### Crystals of space group C2/c compared by effective electron mass and minimum optical phonon frequency

For 13 crystals of space group C2/c, the effective electron mass and minimum optical phonon frequency given here were computed with PBEsol, using VASP 6.6.1.

| crystal | electron mass (mₑ) | min. optical phonon at Γ (cm⁻¹) |
|---|---|---|
| CO2 | 0.957 | -138 |
| SnO2 | 0.283 | -107 |
| AlInS2 | 0.187 | 20 |
| CsLuC2O6 | 1.044 | 32 |
| CdSi2SnO6 | 1.984 | 61 |
| Ge2SnO6 | 0.325 | 63 |
| LaNbS4 | 0.382 | 66 |
| MgSe2O5 | 1.671 | 67 |
| NaSbO2 | 0.399 | 68 |
| NaMgBO3 | 0.460 | 68 |
| SbO2 | 0.774 | 85 |
| MgZnGe2O6 | 0.306 | 92 |
| Si2SnO6 | 0.468 | 117 |

- The minimum optical phonon frequency and the effective electron mass show no clear relation in this table.
- At 117 cm⁻¹, the minimum optical phonon frequency of Si2SnO6 is the highest listed, whereas that of CO2, at -138 cm⁻¹, is the lowest.
- A near match in minimum optical phonon frequency (66 cm⁻¹ for LaNbS4, 67 cm⁻¹ for MgSe2O5) does not carry over to the effective electron mass, which is 0.382 mₑ for LaNbS4 and 1.671 mₑ for MgSe2O5.

Where the table gives a negative phonon frequency, that frequency is in fact imaginary, so the crystal is not stable in the structure shown.